## Electron affinity, mean nearest-neighbour distance, ionisation energy and surface energy across films with (11-20) faces

The table lists electron affinity, mean nearest-neighbour distance, ionisation energy and surface energy for 8 films with (11-20) faces, all computed with PBE in the unnamed plane-wave code.

| crystal | crystal structure | film | electron affinity (eV) | mean nearest-neighbour distance (Å) | ionisation energy (eV) | surface energy (J/m²) |
|---|---|---|---|---|---|---|
| Y3In2N5(11-20) | R-3m | 5.2 Å | 3.4 | 2.1938 | 3.483 | 2.00 |
| GaInAsP(11-20) | R3m | 6.2 Å | 4.6 | 2.4406 | 5.136 | 0.60 |
| GaInAs2(11-20) | R3m | 6.3 Å | 4.5 | 2.5261 | 4.968 | 0.49 |
| ErTlTeSe(11-20) | R3m | 4.3 Å | 5.2 | 2.8841 | 5.307 | 0.29 |
| ZnCdTe2(11-20) | P3m1 | 9.0 Å | 3.7 | 2.6952 | 5.422 | 0.15 |
| KBrO3(11-20) | R3m | 9.1 Å | 2.2 | 1.9062 | 6.532 | 0.12 |
| CdSe(11-20) | NiAs type | 8.1 Å | 4.9 | 2.7744 | 5.905 | 0.08 |
| Ga2S3(11-20) | R-3c | 12.4 Å | 5.2 | 2.2916 | 6.490 | 0.08 |

The highest ionisation energy belongs to KBrO3(11-20) (6.532 eV) and the lowest to Y3In2N5(11-20) (3.483 eV). The surface energy and the ionisation energy tend to move in opposite directions: higher surface energy, lower ionisation energy. KBrO3(11-20) breaks the pattern relative to CdSe(11-20), with a higher surface energy (0.12 J/m² vs 0.08 J/m²) but a higher ionisation energy (6.532 eV vs 5.905 eV). The ionisation energy averages 4.529 eV over the 3 crystals that contain indium and 5.931 eV over the rest.